# Table of density, maximum zone-centre phonon frequency without LO shift and minimum optical phonon frequency for crystals that contain niobium

For 16 crystals that contain niobium, the table gives the density, maximum zone-centre phonon frequency without LO shift and minimum optical phonon frequency as calculated in Quantum ESPRESSO at the PBE level.

| crystal | density (g/cm³) | max. phonon at Γ, no LO shift (cm⁻¹) | min. optical phonon at Γ (cm⁻¹) |
|---|---|---|---|
| TaNbRu2 (P4/mmm) | 12.277 | 199.3 | 103.5 |
| TaNb3 (Fm-3m) | 10.482 | 204.0 | 144.4 |
| NbMo2 (Fmmm) | 9.596 | 227.8 | 144.6 |
| NbMo3 (Cu3Au type) | 9.476 | 239.9 | 110.0 |
| NbAl2Ru3 (P-3m1) | 8.665 | 317.6 | 164.2 |
| Ti3NbN4 (P4/mmm) | 6.120 | 577.7 | 148.8 |
| CaNbO3 (cubic perovskite) | 4.619 | 625.4 | -90.8 |
| KNaNbBiO6 (Pmmm) | 5.537 | 747.9 | -249.3 |
| ScNbN2O (Cmmm) | 3.667 | 829.0 | 74.8 |
| CsNbO3 (P4mm) | 4.904 | 839.6 | 80.0 |
| Y2ScNbO7 (Cm) | 4.020 | 851.3 | 90.7 |
| Na2TaNbO6 (P4/mmm) | 5.485 | 858.5 | -174.2 |
| KNaTaNbO6 (Pmmm) | 5.596 | 866.6 | -171.3 |
| Na3NbO8 (I-42m) | 3.060 | 872.4 | -52.8 |
| Cs3NbO8 (I-42m) | 4.283 | 878.0 | 32.1 |
| NbVO5 (Pmn2_1) | 3.917 | 973.7 | 40.3 |

There is a tendency for the density to be lower when the maximum zone-centre phonon frequency without LO shift is higher. KNaTaNbO6 and CaNbO3 run counter to this tendency. The maximum zone-centre phonon frequency without LO shift of KNaTaNbO6 (866.6 cm⁻¹) exceeds that of CaNbO3 (625.4 cm⁻¹), whereas the density of KNaTaNbO6 (5.596 g/cm³) is higher than that of CaNbO3 (4.619 g/cm³). Na2TaNbO6 is another exception: it has the higher maximum zone-centre phonon frequency without LO shift (858.5 cm⁻¹ against 829.0 cm⁻¹ for ScNbN2O), yet its density is higher (5.485 g/cm³ against 3.667 g/cm³). For the 10 entries that contain oxygen, the mean maximum zone-centre phonon frequency without LO shift comes to 834.2 cm⁻¹. The other entries average 294.4 cm⁻¹. The maximum zone-centre phonon frequency without LO shift ranges from 199.3 cm⁻¹ for TaNbRu2 to 973.7 cm⁻¹ for NbVO5.

Negative values in the phonon table mark imaginary frequencies. Such a frequency shows that the structure, as given, is not stable.